Below are density and volume per atom for 7 crystals of space group I-4m2 that contain hydrogen. All numbers come from PBE calculations run in VASP 6.6.1.

| crystal | density (g/cm³) | volume per atom (Å³) |
|---|---|---|
| TaH4 | 8.89 | 6.91 |
| Mo3H | 9.50 | 12.62 |
| AlGeSbH2 | 4.86 | 15.28 |
| Sn2H3Br | 5.17 | 17.16 |
| Mg8H | 1.73 | 20.82 |
| In8H | 6.63 | 25.60 |
| Ca8H | 1.58 | 37.57 |

Crystals with a higher density mostly have a smaller volume per atom, though not in every case. Compare In8H with AlGeSbH2. The density of In8H is 6.63 g/cm³, that of AlGeSbH2 4.86 g/cm³, and yet the volume per atom of In8H (25.60 Å³) is larger than that of AlGeSbH2 (15.28 Å³). In8H is denser than AlGeSbH2 although its volume per atom is larger. Its atoms are heavier on average, 102 u against 45 u, and that accounts for it, since density is mean atomic mass over volume per atom. Of all entries, Ca8H has the largest volume per atom (37.57 Å³) and TaH4 the smallest (6.91 Å³).